For 21 crystals that contain barium, the table gives the mean nearest-neighbour distance and density as calculated in UPET at the PET-OMat-S level.

| crystal | mean nearest-neighbour distance (Å) | density (g/cm³) |
|---|---|---|
| BaCaPb4 (Pnma) | 3.30 | 8.02 |
| BaRh2As2 (I4/mmm) | 2.66 | 7.49 |
| BaPd2SbN (P4mm) | 2.56 | 7.48 |
| BaCu4As2 (R-3m) | 2.58 | 7.07 |
| BaTi2PbO6 (P4/mmm) | 2.16 | 6.94 |
| Ba2VSnO6 (P4/mmm) | 2.19 | 6.51 |
| Ba2ZrSnO6 (P4/mmm) | 2.27 | 6.45 |
| Ba2YCu3O7 (Pmmm) | 2.09 | 6.21 |
| BaCaSn2O6 (Fm-3m) | 2.24 | 6.02 |
| BaAl2SnO6 (R32) | 2.01 | 5.87 |
| BaCeO2F2 (R3m) | 2.36 | 5.68 |
| BaCuH3 (cubic perovskite) | 2.13 | 5.55 |
| BaMgTe2O7 (Ama2) | 2.02 | 5.39 |
| Ba2ZrTiSe6 (Pmm2) | 2.71 | 5.24 |
| BaCu3O4 (Cmmm) | 2.05 | 5.24 |
| Ba3ReH7 (P6_3/mmc) | 2.11 | 4.91 |
| BaPdS3 (P6_3/mmc) | 2.60 | 4.75 |
| Ba2Na2H3F3 (P-4m2) | 2.29 | 4.02 |
| Ba2CuTe3 (P-6) | 2.82 | 4.02 |
| BaMoP2O8 (C2/m) | 1.69 | 3.92 |
| Cs2BaSi4 (Ima2) | 2.89 | 3.40 |

No clear trend links the mean nearest-neighbour distance to the density across these crystals. BaRh2As2 and Ba2ZrTiSe6 have nearly the same mean nearest-neighbour distance, 2.66 Å and 2.71 Å, but clearly different densities: 7.49 g/cm³ and 5.24 g/cm³.